# Substitution energy and distance to the site's neighbours of aluminium-doped crystals

Using the unnamed code and r2SCAN, we calculated the substitution energy and distance to the site's neighbours of 15 aluminium-doped crystals, and the table that follows lists them for each crystal.

| crystal | crystal structure | defect | substitution energy (eV) | mean distance to neighbours (Å) |
|---|---|---|---|---|
| Rh | fcc | Al-doped, cell of 27 atoms | −1.933 | 2.67 |
| Ge3SnC4 | Pm | Al-doped, cell of 32 atoms | −0.930 | 2.01 |
| Ni2Pd2SiGe3 | Pm | Al-doped, cell of 32 atoms | −0.456 | 2.58 |
| SiGe6Sn | P3m1 | Al-doped, cell of 32 atoms | −0.326 | 2.46 |
| WSiC2 | R3m | Al-doped, cell of 28 atoms | −0.255 | 2.03 |
| HgTe | P3_221 | Al-doped, cell of 24 atoms | −0.083 | 2.62 |
| Ti4Co7Ge6 | Im-3m | Al-doped, cell of 34 atoms | −0.066 | 2.41 |
| ZrTiSi4 | Amm2 | Al-doped, cell of 30 atoms | −0.056 | 2.76 |
| Si3GeSn | R3m | Al-doped, cell of 30 atoms | 0.204 | 2.48 |
| Ti3Ga | P6_3/mmc | Al-doped, cell of 24 atoms | 0.208 | 2.83 |
| Si9GeC2 | Cm | Al-doped, cell of 24 atoms | 0.329 | 1.97 |
| LaHg | P4/mmm | Al-doped, +3% biaxial strain in the (001) plane, cell of 32 atoms | 0.402 | 3.57 |
| TaSiC2 | P3m1 | Al-doped, cell of 48 atoms | 0.453 | 2.03 |
| ZnCdSeS | R3m | Al-doped, cell of 32 atoms | 0.638 | 2.34 |
| Zn2GaCuS4 | I-42m | Al-doped, cell of 32 atoms | 1.182 | 2.29 |

For this set of crystals, the substitution energy neither rises nor falls in any recognisable way with the distance to the site's neighbours. As for the distance to the site's neighbours, the two ends of the range are marked by Al-doped LaHg with 3.57 Å and by Al-doped Si9GeC2 with 1.97 Å. Although the distance to the site's neighbours of Al-doped Rh (2.67 Å) is close to that of Al-doped HgTe (2.62 Å), the substitution energy is −1.933 eV for Al-doped Rh and −0.083 eV for Al-doped HgTe.